Crystals that contain tellurium: densities of states near the Fermi level

For this report I calculated the densities of states near the Fermi level of 7 crystals that contain tellurium, using r2SCAN in the unnamed plane-wave code, and the results are gathered in the table below. Prior to the calculations reported here, each structure was relaxed with rVV10. The column for mean atomic mass follows from the formula alone and did not need any calculation.

```
crystal             DOS within 0.2 eV of the Fermi level (states/eV per atom)  mean atomic mass (u)
NbWTe4 (P-6m2)                                                           0.52                 131.2
TaCoTe2Se2 (P-6m2)                                                       0.72                 108.8
V2Ge2Te5 (P-3m1)                                                         0.64                  98.3
TiHgSnTe4 (R3m)                                                          0.45                 125.4
MgTiSnTe4 (R3m)                                                          0.45                 100.2
VSnTe4 (P2/m)                                                            0.64                 113.3
MgSiTe3 (R3m)                                                            0.44                  87.0
```

In this table there is no clear relationship between the mean atomic mass and the density of states near the Fermi level. Looking at the density of states near the Fermi level, the two ends of the range are TaCoTe2Se2 at 0.72 states/eV per atom and MgSiTe3 at 0.44 states/eV per atom.